This page collects formation energy and transverse speed of sound for 6 crystals of space group R-3m. All values come from rev-vdW-DF2 calculations in CP2K.

| crystal | formation energy (eV/atom) | transverse speed of sound (km/s) |
|---|---|---|
| CsSr4 | 0.061 | 1.4 |
| Ga2Te2Se | −0.291 | 1.4 |
| Ge2SeS | −0.350 | 3.0 |
| ScGaN2 | −1.150 | 4.2 |
| CaHfAs2 | −1.197 | 2.8 |
| YAlN2 | −1.489 | 4.1 |

Crystals with a higher transverse speed of sound mostly have a lower formation energy. One departure is seen for Ge2SeS, whose transverse speed of sound of 3.0 km/s is higher than the 2.8 km/s of CaHfAs2, while its formation energy of −0.350 eV/atom is higher than the −1.197 eV/atom of CaHfAs2.